With PBEsol in VASP 6.6.1, we calculate the substitution energy, distance to the site's neighbours and change in volume per atom of 14 lead-doped crystals and list them below.

```
crystal,crystal structure,defect,substitution energy (eV),mean distance to neighbours (Å),change in volume (%)
VOF,R-3m,"Pb-doped, cell of 24 atoms",2.4,2.4752,17.236
CaCuP,P6_3/mmc,"Pb-doped, cell of 24 atoms",2.6,2.6303,5.678
MgAl2C2,P-3m1,"Pb-doped, cell of 30 atoms",5.4,2.3939,5.141
AlBN2,P-4m2,"Pb-doped, cell of 32 atoms",8.5,2.1453,4.620
AlB2,P6/mmm,"Pb-doped, cell of 54 atoms",5.0,2.5593,3.914
Zr2TaNbN4,Pmm2,"Pb-doped, cell of 32 atoms",6.4,2.4178,3.035
Ti3Ga,P6_3/mmc,"Pb-doped, cell of 24 atoms",1.2,2.8868,2.505
Li5Al4,P-3m1,"Pb-doped, cell of 36 atoms",0.3,2.9935,2.313
SrAl2Si2,P-3m1,"Pb-doped, cell of 30 atoms",1.2,2.7164,2.020
Al4GaSb4P,R3m,"Pb-doped, cell of 40 atoms",0.9,2.8325,1.749
Sr2HfSnO6,I4/m,"Pb-doped, cell of 40 atoms",3.0,2.1323,1.243
KNa3Al2In2,P-4m2,"Pb-doped, cell of 32 atoms",0.0,3.2666,1.021
Sr2SnS4,Ama2,"Pb-doped, cell of 28 atoms",1.3,2.5061,0.456
LaAuO2,P6_3/mmc,"Pb-doped, cell of 32 atoms",6.9,2.4356,-0.121
```

The substitution energy is highest for Pb-doped AlBN2 and lowest for Pb-doped KNa3Al2In2: 8.5 eV against 0.0 eV. On the whole, the crystals with the larger distance to the site's neighbours have the lower substitution energy. The tendency fails for Pb-doped LaAuO2 against Pb-doped Sr2HfSnO6: the distance to the site's neighbours of Pb-doped LaAuO2 is larger (2.4356 Å versus 2.1323 Å), and still its substitution energy is higher (6.9 eV versus 3.0 eV).

The defects are neutral, and their energies refer to atoms exchanged with the pure elements.